**Crystals that contain oxygen: net spin moment per atom, density of states near the Fermi level and degree of spin polarisation near the Fermi level**

For 16 crystals that contain oxygen, we calculated the net spin moment per atom, density of states near the Fermi level and degree of spin polarisation near the Fermi level with PW91, using SIESTA 5.4.2, and collect the results here. Geometries were relaxed with PBEsol before the runs reported here.

\begin{tabular}{lrrrr}
\hline
crystal & structure & net moment per atom (μB) & DOS within 0.2 eV of the Fermi level (states/eV per atom) & degree of spin polarisation (\%) \\
\hline
BaFe2SnO6 & P4/mmm & 0.7 & 0.39 & 9.10 \\
BaTiFe2O6 & P4/mmm & 0.6 & 0.69 & 16.30 \\
SrRu2PbO6 & Imm2 & 0.3 & 0.49 & 24.57 \\
SrFeO3 & cubic perovskite & 0.7 & 0.21 & 25.13 \\
Ba2TaRuO6 & P4/mmm & 0.1 & 0.28 & 34.94 \\
Ba2NbFeO6 & P4/mmm & 0.4 & 0.24 & 44.21 \\
SrCaRu2O6 & Imm2 & 0.4 & 0.45 & 44.28 \\
BaTi3O6 & P4/mmm & 0.2 & 0.34 & 56.27 \\
Y2Fe2S3O3 & P-4m2 & 0.5 & 0.68 & 57.38 \\
BaZrFe2O6 & P4/mmm & 0.5 & 0.51 & 61.06 \\
VWO5 & Amm2 & 0.1 & 0.34 & 73.55 \\
Na2CoNiO4 & P-3m1 & 0.1 & 0.34 & 86.66 \\
TiV2RuO6 & R3 & 0.4 & 0.41 & 94.63 \\
TiBO3 & R-3c & 0.2 & 0.61 & 100.00 \\
VSnO4 & Cmmm & 0.2 & 0.20 & 100.00 \\
CrO2 & P4\_2/mnm & 0.7 & 0.21 & 100.00 \\
\hline
\end{tabular}

Comparing degree of spin polarisation near the Fermi level with density of states near the Fermi level across the table reveals no clear pattern. Ba2NbFeO6 and SrCaRu2O6 have nearly the same degree of spin polarisation near the Fermi level (44.21 % and 44.28 %) but clearly different densities of states near the Fermi level (0.24 states/eV per atom and 0.45 states/eV per atom). Averaged over the 4 entries that contain titanium, the density of states near the Fermi level is 0.51 states/eV per atom. For the rest it is 0.36 states/eV per atom.